Calculated density of states near the Fermi level and surface energy for films that contain nitrogen

The table gives calculated values of the density of states near the Fermi level and surface energy for 15 films that contain nitrogen. The calculations were done in the unnamed code with r2SCAN.

```
crystal,crystal structure,film,DOS within 0.2 eV of the Fermi level (states/eV per atom),surface energy (J/m²)
Hf3TiC2N2(110),P4mm,9.1 Å,0.185,1.58
Ta4N5(001),I4/m,8.5 Å,0.238,1.69
Y4HfN5(110),I4/m,5.3 Å,0.287,1.88
YZrN2(11-20),R-3m,13.2 Å,0.343,2.59
HfN(10-10),NiAs type,10.8 Å,0.360,2.22
TaWN2(100),Imm2,7.3 Å,0.395,2.53
WN(11-20),WC type,9.9 Å,0.397,1.86
YNbN2(11-20),P6_3/mmc,4.7 Å,0.427,2.42
TaN(11-20),WC type,5.9 Å,0.542,3.39
MoN(11-20),P6_3/mmc,7.1 Å,0.561,2.58
NbWCN(11-20),P3m1,5.8 Å,0.593,3.44
HfVN2(11-20),P-6m2,5.9 Å,0.609,2.18
RuWN(100),P4/nmm,7.0 Å,0.620,2.81
Cr2N(10-10),P-31m,12.3 Å,0.870,2.60
Ti2N(001),rutile,4.6 Å,0.967,2.83
```

The density of states near the Fermi level ranges from 0.185 states/eV per atom for Hf3TiC2N2(110) up to 0.967 states/eV per atom for Ti2N(001). As a rough trend, the surface energy is higher for crystals whose density of states near the Fermi level is higher. An exception is HfVN2(11-20): its density of states near the Fermi level is higher than that of YZrN2(11-20) (0.609 states/eV per atom against 0.343 states/eV per atom), yet its surface energy is lower (2.18 J/m² against 2.59 J/m²).